The table below lists the band gap, volume per atom and density of 16 crystals of space group P3m1, calculated with SCAN+rVV10 in VASP. Mean atomic masses are listed for reference. They follow from the formulas rather than from the calculations.

```
crystal,band gap (eV),volume per atom (Å³),mean atomic mass (u),density (g/cm³)
AlPbP,0.000,25.37,88,5.79
AlIn3As4,0.395,26.63,84,5.23
Al2GaInP4,1.520,21.47,45,3.50
GaInSbP,0.000,26.96,84,5.19
TaSi3Ge3C,0.000,18.38,62,5.59
MgHfN2,2.807,12.17,58,7.87
GeSe,0.196,26.36,76,4.77
AlIn3P4,1.503,24.05,62,4.27
AgGaS2,1.144,18.51,60,5.42
GeTe,0.000,30.25,100,5.50
AlGaIn4N6,0.542,13.88,53,6.38
AlGaBP3,1.264,17.34,33,3.20
GeS,0.656,23.55,52,3.69
InSiCN,1.891,12.51,42,5.61
Mg2ZnCdTe4,1.455,32.32,92,4.73
AlGeP,0.912,21.13,44,3.42
```

The volume per atom ranges from 12.17 Å³ for MgHfN2 to 32.32 Å³ for Mg2ZnCdTe4. On the whole, the mean atomic mass follows the volume per atom. Where the volume per atom is larger, the mean atomic mass is usually higher too. Not every pair follows it, however. For GeS the volume per atom is 23.55 Å³ and for TaSi3Ge3C it is 18.38 Å³, so GeS has the larger volume per atom, but its mean atomic mass of 52 u is lower than the 62 u found for TaSi3Ge3C. AlGeP is also an exception when set beside MgHfN2, because its volume per atom of 21.13 Å³ is larger than the 12.17 Å³ of MgHfN2 while its mean atomic mass of 44 u is lower than the 58 u of MgHfN2. A mean volume per atom of 12.85 Å³ is found for the 3 crystals that contain nitrogen, compared with 24.02 Å³ for all other entries. Going down the group, the volume per atom rises without interruption, as the series GeS 23.55 Å³, GeSe 26.36 Å³, GeTe 30.25 Å³ shows.